**Birefringence, electronic permittivity, linear thermal expansion coefficient at 300 K and transverse speed of sound across crystals of three elements**

Listed here are 9 crystals of three elements, each with its birefringence, electronic permittivity, linear thermal expansion coefficient at 300 K and transverse speed of sound as calculated in VASP 6.6.1 at the PBEsol level.

| crystal | structure | birefringence, extraordinary less ordinary index | electronic relative permittivity | linear thermal expansion at 300 K (×10⁻⁶/K) | transverse speed of sound (km/s) |
|---|---|---|---|---|---|
| ScAlN2 | P3m1 | -0.0021 | 5.94 | 3.4 | 4.35 |
| ZnBeS2 | P3m1 | 0.0638 | 5.69 | 6.6 | 3.59 |
| RbYO2 | R-3m | -0.1043 | 3.76 | 12.6 | 3.17 |
| CaSeO4 | I4_1/a | -0.0250 | 3.41 | 14.2 | 3.15 |
| Ba2SnO4 | I4/mmm | 0.0310 | 4.39 | 11.0 | 2.86 |
| SrClF | P4/nmm | -0.0191 | 2.99 | 21.8 | 2.56 |
| SrWO4 | I4_1/a | 0.0167 | 3.65 | 11.8 | 2.23 |
| BaClF | P4/nmm | -0.0126 | 3.07 | 21.6 | 2.09 |
| Rb4I3Br | Pm-3m | 0.0000 | 2.79 | 44.0 | 1.25 |

Sorting the table by transverse speed of sound shows the electronic permittivity mostly rising with it, so crystals with a higher transverse speed of sound usually have a higher electronic permittivity. One exception to this is RbYO2, which has a higher transverse speed of sound than Ba2SnO4 (3.17 km/s against 2.86 km/s), yet its electronic permittivity of 3.76 is lower than the 4.39 of Ba2SnO4. ScAlN2 shows the highest transverse speed of sound in this set, 4.35 km/s, and Rb4I3Br the lowest, 1.25 km/s.